For 11 crystals of space group R-3m, we calculated the band gaps with r2SCAN as implemented in the unnamed code. The mean atomic mass in the table is not a result of the calculations. It follows directly from the chemical formula.

| crystal | band gap (eV) | mean atomic mass (u) |
|---|---|---|
| CdCl2 | 4.0 | 61.10 |
| B12As2 | 2.9 | 19.97 |
| NaCrO2 | 2.5 | 26.75 |
| NaGdS2 | 2.3 | 61.09 |
| NiBr2 | 1.7 | 72.83 |
| TaCuN2 | 0.8 | 68.13 |
| Hg | 0.0 | 200.59 |
| Hg8H | 0.0 | 178.41 |
| I | 0.0 | 126.90 |
| Au | 0.0 | 196.97 |
| Ru | 0.0 | 101.07 |

There is a tendency for the band gap to be smaller where the mean atomic mass is higher. The tendency does not hold for CdCl2 and NaCrO2. Although CdCl2 has a higher mean atomic mass, 61.10 u compared with 26.75 u, its band gap of 4.0 eV is larger than the 2.5 eV of NaCrO2. Despite a similar mean atomic mass, 61.10 u for CdCl2 and 61.09 u for NaGdS2, the two crystals differ clearly in band gap: 4.0 eV against 2.3 eV.